### Point defects in crystals that contain indium: calculated maximum atomic spin moment, maximum shift of a host atom and outward shift of the neighbours

Here I report calculated maximum atomic spin moment, maximum shift of a host atom and outward shift of the neighbours for 10 point defects in crystals that contain indium. All values come from PBEsol calculations carried out in VASP.

```
crystal,crystal structure,defect,max. spin moment of an atom (μB),max. shift of a host atom (Å),mean outward shift of neighbours (Å)
AlInTeC,R3m,"Al vacancy, cell of 27 atoms",0.408,0.38,0.38
ScGaInN3,Imm2,"Ga vacancy, −2.4% biaxial strain in the (001) plane, cell of 29 atoms",0.475,0.39,0.37
AlInB4N6,Cm,"B vacancy (site 4 of 4), cell of 35 atoms",0.263,0.32,0.26
InCuO2,R-3m,"In vacancy, cell of 27 atoms",0.260,0.26,0.25
GaIn3Cu4O8,P-3m1,"In vacancy (site 2 of 2), cell of 47 atoms",0.231,0.24,0.24
InAgSe2,I-42d,"Se-on-Ag antisite, cell of 32 atoms",0.337,0.78,0.06
Ga2InN3,P6_3mc,"In vacancy, cell of 35 atoms",0.489,0.19,0.04
In2Se3,P6_1,"Se-on-In antisite (4-fold site), cell of 30 atoms",0.255,0.13,0.02
ScInCo6N2,P4/mmm,"Sc vacancy, cell of 39 atoms",0.972,0.03,0.00
ScInCu2O4,R-3m,"Cu-on-Sc antisite, cell of 32 atoms",0.710,0.05,-0.01
```

As a rule, though not without exceptions, the crystals with a larger maximum shift of a host atom are also those whose outward shift of the neighbours is larger. An exception is found for the Se-on-Ag antisite in InAgSe2 and the B vacancy in AlInB4N6: the maximum shift of a host atom of the Se-on-Ag antisite in InAgSe2 is larger (0.78 Å against 0.32 Å), yet its outward shift of the neighbours is smaller (0.06 Å against 0.26 Å).